Density, effective hole mass and formation energy across crystals of space group Cm

The table below lists density, effective hole mass and formation energy for 15 crystals of space group Cm. All values are calculated, using r2SCAN in VASP.

```
crystal,density (g/cm³),hole mass (mₑ),formation energy (eV/atom)
ZrTiSnPb3O9,8.26,0.73,-2.3193
Si5PbC6,5.08,0.69,0.0418
Cd3HgPb2Te4Se2,6.71,0.55,-0.4783
Y2Sc2AlInN6,5.56,0.52,-1.5107
ScAl2GaSb4,4.38,0.38,-0.2978
MgZnTe2,4.60,0.37,-0.7974
AlGaIn2N4,6.01,0.32,-0.6006
Ge4Sn3Te6Se,5.99,0.29,-0.1447
Al2In2BP5,3.67,0.29,-0.3819
Cd6Te3SeS2,5.42,0.28,-0.6475
AlGaIn2P4,4.09,0.24,-0.4869
Cd3Te2S,5.45,0.23,-0.6052
Cd5HgTe6,5.99,0.17,-0.5002
AlGaIn2As4,5.10,0.11,-0.4562
In4As3P,5.34,0.08,-0.3847
```

- In4As3P has the smallest effective hole mass here, 0.08 mₑ. At the other end is ZrTiSnPb3O9, with 0.73 mₑ.
- Sorting by density doesn't put the effective hole masses in any clear order.
- The density is almost equal for Si5PbC6 (5.08 g/cm³) and AlGaIn2As4 (5.10 g/cm³). The effective hole mass is not. It is 0.69 mₑ for Si5PbC6 and 0.11 mₑ for AlGaIn2As4.